Effective hole mass and effective electron mass in a set of crystals of two elements

In the following table I have gathered the effective hole mass and effective electron mass of 18 crystals of two elements, which were obtained from r2SCAN calculations carried out in VASP 6.6.1. Before these calculations, the structures of the crystals had been relaxed with a different method, PBE. The mean atomic mass in the table is not a result of the calculations, since it follows directly from the chemical formula.

```
crystal  structure  hole mass (mₑ)  mean atomic mass (u)  electron mass (mₑ)
Si3N4         P31c             1.4                  20.0                0.69
Si3N4       P6_3/m             1.0                  20.0                0.50
SiC            R3m             0.6                  20.0                0.46
SiC         P6_3mc             0.6                  20.0                0.35
Al2O3         Ia-3             4.0                  20.4                0.38
AlN       wurtzite             0.7                  20.5                0.30
Al4C3         R-3m             0.7                  20.6                0.35
TiO2      I4_1/amd             1.5                  26.6                0.64
CaS      rock salt             0.5                  36.1                0.42
SrF2          Pnma             2.3                  41.9                0.49
SrO      rock salt             0.9                  51.8                0.52
Si5Ge7        P3m1             0.1                  54.1                0.29
RuS2          Pa-3             1.0                  55.1                0.36
Ta2O5           Cm             2.3                  63.1                2.28
La2O3         Ia-3             1.8                  65.2                0.68
SnC         P6_3mc             0.2                  65.4                0.09
MgTe        P6_3mc             0.5                  76.0                0.19
BaO      rock salt             1.1                  76.7                0.48
```

The effective electron mass and the effective hole mass appear to be linked, since a larger effective electron mass generally comes with a larger effective hole mass in this set. When SrO and Al2O3 are compared, the tendency is reversed: SrO has the larger effective electron mass, 0.52 mₑ against 0.38 mₑ, yet its effective hole mass is smaller, 0.9 mₑ against 4.0 mₑ.